### Table of crystals of space group I-4m2 with computed mean nearest-neighbour distance, minimum direct gap and density

The table below lists mean nearest-neighbour distance, minimum direct gap and density for 7 crystals of space group I-4m2, all calculated with LDA in VASP.

```
crystal     mean nearest-neighbour distance (Å)  minimum direct gap (eV)  density (g/cm³)
GaIn2P3                                   2.441                    0.792            4.720
Mg2Zn3SeS4                                2.353                    2.338            3.662
AlGa2N3                                   1.906                    2.638            5.338
TaNbIn2O8                                 1.993                    2.672            7.313
TaNbB2O8                                  1.555                    3.125            6.759
TaNbGa2O8                                 1.832                    3.277            6.927
TaNbAl2O8                                 1.770                    3.495            6.065
```

At one end of the minimum direct gap range we find TaNbAl2O8 with 3.495 eV, and at the other end GaIn2P3 with 0.792 eV. The mean nearest-neighbour distance and the minimum direct gap tend to move in opposite directions: where the mean nearest-neighbour distance is larger, the minimum direct gap is mostly smaller. The tendency does not hold for TaNbIn2O8 compared with AlGa2N3. Although the mean nearest-neighbour distance of TaNbIn2O8 is larger, at 1.993 Å against 1.906 Å, its minimum direct gap of 2.672 eV is larger than the 2.638 eV of AlGa2N3. The 4 crystals that contain niobium have a mean minimum direct gap of 3.142 eV, and the others one of 1.923 eV.